**Computed volume per atom and density for a set of crystals of two elements**

For 11 crystals of two elements, the volume per atom and density were calculated with MS2 using VASP 6.6.1, and the results are gathered in the following table. The column of mean atomic masses stands apart from the rest, as these values follow from the formula rather than from the calculations.

```
crystal  structure  mean atomic mass (u)  volume per atom (Å³)  density (g/cm³)
Y2O3         P-3m1                    45                  13.5              5.6
SnF2      fluorite                    52                  16.1              5.4
PtTe2    CdI2 type                   150                  24.0             10.4
KCl      rock salt                    37                  31.4              2.0
Si3Sn        P-4m2                    51                  23.3              3.6
SiO2        rutile                    20                   7.8              4.3
Sn4As3        R-3m                   100                  24.4              6.8
W3Mo2         Fmmm                   149                  15.7             15.8
TiB2        P6/mmm                    23                   8.5              4.5
In2O         Pn-3m                    82                  20.9              6.5
Nb3In        Pm-3n                    98                  18.4              8.9
```

The mean atomic mass and the density broadly move together in this set, so that crystals with a higher mean atomic mass mostly show a higher density as well. The comparison between KCl and SiO2 does not fit this picture. The mean atomic mass of KCl is 37 u, higher than the 20 u of SiO2, but the density of KCl is lower, at 2.0 g/cm³ compared with 4.3 g/cm³.

That KCl is less dense than SiO2 even though its atoms are heavier is explained by the room they occupy: 31.4 Å³ per atom in KCl, compared with 7.8 Å³ in SiO2. The comparison of Si3Sn with TiB2 gives a further exception. Here the higher mean atomic mass belongs to Si3Sn (51 u, against 23 u for TiB2), while the density of Si3Sn, at 3.6 g/cm³, is lower than the 4.5 g/cm³ found for TiB2. The lower density of Si3Sn compared with TiB2, despite its heavier atoms, follows from the volume per atom, which is 23.3 Å³ for Si3Sn and only 8.5 Å³ for TiB2. The highest density in the table is found for W3Mo2, namely 15.8 g/cm³, and the lowest for KCl, namely 2.0 g/cm³.